# Crystals of space group R3m: maximum zone-centre phonon frequency without LO shift and volume per atom

Here we collect calculated maximum zone-centre phonon frequency without LO shift and volume per atom for 20 crystals of space group R3m. The calculations used PBE and were run in VASP 6.6.1. The volumes here come from PBE, which usually gives them slightly larger than measured. The densities are therefore slightly too low.

| crystal | max. phonon at Γ, no LO shift (cm⁻¹) | volume per atom (Å³) |
|---|---|---|
| Al2SbP | 404.42 | 25.3 |
| Al2In2Sb3As | 336.47 | 31.6 |
| TaGaC2 | 759.71 | 13.7 |
| Ga2CS | 597.74 | 16.6 |
| HfTiPb2O6 | 778.25 | 13.6 |
| Ga2In3As3P2 | 334.65 | 26.0 |
| Al5As2PN2 | 672.79 | 17.4 |
| LiAlSe2 | 454.05 | 23.8 |
| BeHgS2 | 577.99 | 20.1 |
| Si6GeSn | 463.84 | 22.5 |
| Zn4CdTeS4 | 320.03 | 23.1 |
| CrAgSe2 | 264.38 | 21.5 |
| Cd2TeSe | 164.16 | 33.0 |
| Ga4InAs5 | 259.15 | 24.9 |
| Al2CS | 713.62 | 15.7 |
| SrZrO3 | 543.79 | 14.6 |
| MnCdSe2 | 204.80 | 27.7 |
| LiAlTe2 | 384.75 | 30.5 |
| Si4PbC5 | 903.56 | 12.0 |
| GeSnS2 | 240.02 | 23.1 |

The volume per atom and the maximum zone-centre phonon frequency without LO shift tend to move in opposite directions here: a larger volume per atom usually comes with a lower maximum zone-centre phonon frequency without LO shift. LiAlTe2 and GeSnS2 go against this trend. LiAlTe2 has the larger volume per atom of the two (30.5 Å³ against 23.1 Å³), yet its maximum zone-centre phonon frequency without LO shift (384.75 cm⁻¹) is higher than that of GeSnS2 (240.02 cm⁻¹).

The 4 crystals that contain carbon have a mean maximum zone-centre phonon frequency without LO shift of 743.66 cm⁻¹, compared with 400.22 cm⁻¹ for the others. The maximum zone-centre phonon frequency without LO shift ranges from 164.16 cm⁻¹ for Cd2TeSe to 903.56 cm⁻¹ for Si4PbC5.